Worked example: distance to the site's neighbours, change in volume per atom and density of states near the Fermi level of point defects in crystals that contain germanium

Here 6 point defects in crystals that contain germanium are compared by their distance to the site's neighbours, change in volume per atom and density of states near the Fermi level, each value calculated with PBEsol as implemented in CP2K.

<table>
<tr><th>crystal</th><th>crystal structure</th><th>defect</th><th>mean distance to neighbours (Å)</th><th>change in volume (%)</th><th>DOS within 0.4 eV of the Fermi level (states/eV per atom)</th></tr>
<tr><td>PdPt3Si3Ge</td><td>Pm</td><td>16.7% As, +1.5% biaxial strain in the (100) plane</td><td>2.682</td><td>1.362</td><td>0.31</td></tr>
<tr><td>NiPdSiGe</td><td>Pmm2</td><td>25% Cu</td><td>2.663</td><td>1.333</td><td>0.36</td></tr>
<tr><td>GeSnPb2</td><td>R3m</td><td>14.3% Sb</td><td>3.026</td><td>1.767</td><td>0.23</td></tr>
<tr><td>Pd2SiGe</td><td>Pmc2_1</td><td>25% Bi</td><td>2.842</td><td>5.591</td><td>0.32</td></tr>
<tr><td>TiGe2</td><td>Fddd</td><td>25% Hf</td><td>2.854</td><td>2.777</td><td>0.38</td></tr>
<tr><td>Pt2SiGe</td><td>Pmn2_1</td><td>25% Ga</td><td>2.676</td><td>-0.864</td><td>0.23</td></tr>
</table>

- As a rule, though not without exceptions, a larger change in volume per atom goes together with a larger distance to the site's neighbours in this table.
- Pd2SiGe with 25% Bi runs against this trend. Its change in volume per atom is larger than that of GeSnPb2 with 14.3% Sb (5.591 % against 1.767 %), yet its distance to the site's neighbours is smaller (2.842 Å against 3.026 Å).
- Reading down the column, Pd2SiGe with 25% Bi has the largest change in volume per atom, 5.591 %, and Pt2SiGe with 25% Ga the smallest, -0.864 %.